**Computed values for films with (100) faces that contain copper: surface energy and mean nearest-neighbour distance**

Calculated with EAM in LAMMPS 22 Jul 2025, the surface energy and mean nearest-neighbour distance of 14 films with (100) faces that contain copper are set out below.

| crystal | crystal structure | film | surface energy (J/m²) | mean nearest-neighbour distance (Å) |
|---|---|---|---|---|
| Al2CuAg(100) | Imm2 | 7.3 Å | 1.28 | 2.68 |
| TiCu(100) | P4/nmm | 9.4 Å | 1.69 | 2.60 |
| AlCu(100) | C2/m | 12.9 Å | 1.21 | 2.56 |
| CoCuAg2(100) | Ama2 | 4.3 Å | 1.14 | 2.56 |
| Al4Cu3(100) | C2/m | 8.7 Å | 1.22 | 2.55 |
| AlCu5(100) | C2/m | 19.0 Å | 1.30 | 2.55 |
| Cu2Pt(100) | I4/mmm | 6.9 Å | 2.36 | 2.51 |
| CoCu(100) | C2/m | 16.2 Å | 1.71 | 2.50 |
| NiCu6(100) | C2/m | 4.1 Å | 2.29 | 2.49 |
| Ni2Cu(100) | I4/mmm | 6.2 Å | 3.01 | 2.49 |
| Co2NiCu(100) | I4/mmm | 3.4 Å | 1.92 | 2.49 |
| Ni2Cu3(100) | C2/m | 7.2 Å | 2.81 | 2.48 |
| Cu5Au2(100) | C2/m | 4.4 Å | 1.71 | 2.48 |
| CoNiCu(100) | Imm2 | 4.9 Å | 2.01 | 2.47 |

The values of surface energy span the interval between CoCuAg2(100), with 1.14 J/m², and Ni2Cu(100), with 3.01 J/m². On the whole, a larger mean nearest-neighbour distance goes with a lower surface energy. Cu2Pt(100) is an exception: its mean nearest-neighbour distance is larger than that of Cu5Au2(100) (2.51 Å against 2.48 Å), yet its surface energy is higher (2.36 J/m² against 1.71 J/m²). Another exception is found for Ni2Cu(100) and CoNiCu(100). Of the two, Ni2Cu(100) has the larger mean nearest-neighbour distance, at 2.49 Å against 2.47 Å, but its surface energy (3.01 J/m²) is higher than that of CoNiCu(100) (2.01 J/m²). Taking the 5 crystals that contain nickel separately gives a mean surface energy of 2.41 J/m², while the remaining crystals average 1.51 J/m².